**Table of volume per atom and formation energy for crystals that contain tin**

r2SCAN+D3(BJ) calculations in VASP supply the volume per atom and formation energy for the 18 crystals that contain tin of this table.

| crystal | volume per atom (Å³) | formation energy (eV/atom) |
|---|---|---|
| K2Hg3Sn2S8 (C2) | 27.33 | -0.707 |
| Hf2Sn2Se3S5 (Pm) | 24.10 | -1.092 |
| Sn2TeSe2S (Pm) | 27.27 | -0.376 |
| MgSn3O4 (I4mm) | 16.80 | -1.698 |
| ZrSnTe4 (P-3m1) | 31.86 | -0.596 |
| HfSnS4 (P2/m) | 22.76 | -1.179 |
| ZnSnN2 (Pna2_1) | 13.37 | -0.166 |
| MgSnN2 (P3m1) | 13.87 | -0.486 |
| Sn3Se2S4 (Cm) | 24.05 | -0.526 |
| ZrSn3S8 (P2/m) | 23.02 | -0.869 |
| HfSnTe3S (Pm) | 30.61 | -0.716 |
| MgCdSnO3 (P4mm) | 15.71 | -1.549 |
| Hg2GeSnO5 (P3m1) | 14.52 | -1.009 |
| GeSnSe3S (P3m1) | 23.75 | -0.324 |
| Hf2Sn2TeSe4S3 (Pm) | 25.81 | -0.972 |
| ZnSnO3 (R32) | 11.33 | -1.786 |
| ZrSnSe2S2 (P2/m) | 24.63 | -1.043 |
| HfSnCl8 (P2) | 26.83 | -1.648 |

At 31.86 Å³, the volume per atom of ZrSnTe4 is the largest in the table. That of ZnSnO3, at 11.33 Å³, is the smallest. No clear link between the volume per atom and the formation energy appears in these data. The volume per atom hardly separates Hf2Sn2Se3S5 from GeSnSe3S (24.10 Å³ against 23.75 Å³), while the formation energy does (-1.092 eV/atom against -0.324 eV/atom).